Band gap and maximum zone-centre phonon frequency without LO shift of crystals of three elements

Using SOGGA in VASP 6.6.1, the band gap and maximum zone-centre phonon frequency without LO shift were calculated for 8 crystals of three elements, and the results are tabulated below. Mean atomic masses are given for reference and follow from the formulae.

```
crystal                band gap (eV)  mean atomic mass (u)  max. phonon at Γ, no LO shift (cm⁻¹)
CaCuBi (half-Heusler)           0.00                104.20                                   198
CaCuBi (P6_3mc)                 0.00                104.20                                   229
AlGaNi2 (Heusler)               0.00                 53.52                                   321
BaTiO3 (R-3)                    3.54                 46.64                                   683
CdCoO2 (P4/nmm)                 0.00                 50.84                                   527
Rh2WMo (P4/mmm)                 0.00                121.40                                   227
AlGaCo2 (Heusler)               0.00                 53.64                                   351
CdGeAs2 (I-42d)                 0.00                 83.72                                   263
```

Values of maximum zone-centre phonon frequency without LO shift range from 198 cm⁻¹ for CaCuBi (half-Heusler) to 683 cm⁻¹ for BaTiO3. On the whole, the mean atomic mass falls as the maximum zone-centre phonon frequency without LO shift rises. For Rh2WMo and CaCuBi (half-Heusler) the order is different: Rh2WMo has the higher maximum zone-centre phonon frequency without LO shift (227 cm⁻¹ versus 198 cm⁻¹), while its mean atomic mass (121.40 u) is higher than that of CaCuBi (half-Heusler) (104.20 u).